For 9 crystals of three elements, the volume per atom and formation energy were calculated with LDA in the unnamed code, and the results are collected in the following table.

| crystal | structure | volume per atom (Å³) | formation energy (eV/atom) |
|---|---|---|---|
| LiAlTe2 | Amm2 | 25.02 | −0.5012 |
| Cd6As3P | R-3m | 23.91 | 0.1395 |
| Sc3HfIr8 | R3m | 16.04 | −0.7156 |
| CeMg2Cu9 | P6_3/mmc | 13.64 | −0.1299 |
| HfVNi4 | Pmmn | 12.07 | −0.3401 |
| Nb2VB3 | I4/mmm | 11.05 | −0.4971 |
| AlGa2N3 | P6_3mc | 10.78 | −1.0757 |
| Sc3Ga2N5 | R-3m | 10.16 | −1.4787 |
| Si5GeN8 | I-4 | 9.67 | −1.1833 |

In general, a higher formation energy is accompanied by a larger volume per atom, although the relation is not strict. An exception is provided by CeMg2Cu9 and LiAlTe2. The formation energy is higher for CeMg2Cu9, at −0.1299 eV/atom compared with −0.5012 eV/atom, yet the volume per atom of CeMg2Cu9 is smaller, at 13.64 Å³ compared with 25.02 Å³. The mean volume per atom is 10.20 Å³ among the 3 crystals that contain nitrogen and 16.95 Å³ among the remaining ones. The values of the volume per atom extend from 9.67 Å³, obtained for Si5GeN8, up to 25.02 Å³, obtained for LiAlTe2.

The densities from LDA are usually slightly too high, because the volumes it gives are usually slightly smaller than measured.